For 9 crystals of space group Fm-3m that contain iodine, the table gives the lattice parameter a, minimum direct gap and density as calculated with r2SCAN in the unnamed code. The column of mean atomic mass needs no calculation. We read it off the formula.

| crystal | a (Å) | mean atomic mass (u) | minimum direct gap (eV) | density (g/cm³) |
|---|---|---|---|---|
| Cs2GePbI6 | 12.27 | 131 | 1.15 | 4.700 |
| Cs2LiLaI6 | 12.25 | 117 | 3.47 | 4.243 |
| Cs2LiSbI6 | 12.01 | 116 | 2.42 | 4.433 |
| Rb2LiSbI6 | 11.93 | 106 | 2.43 | 4.149 |
| K2LiSbI6 | 11.89 | 97 | 2.44 | 3.827 |
| Cs2SnI6 | 11.84 | 127 | 0.46 | 4.586 |
| Cs2ZrI6 | 11.82 | 124 | 2.12 | 4.495 |
| LiTl2SbI6 | 11.77 | 130 | 2.41 | 5.286 |
| Cs2PtI6 | 11.57 | 136 | 0.78 | 5.246 |

Crystals with a higher density mostly have a higher mean atomic mass as well. Cs2LiSbI6 and Cs2LiLaI6 break the tendency. The density is higher for Cs2LiSbI6 (4.433 g/cm³, against 4.243 g/cm³), while the mean atomic mass is lower for Cs2LiSbI6 (116 u, against 117 u). Although the atoms of Cs2LiLaI6 are heavier than those of Cs2LiSbI6, they occupy more space: 45.91 Å³ per atom compared with 43.30 Å³. Density is mean atomic mass over volume per atom, so this difference in volume makes Cs2LiLaI6 the less dense crystal.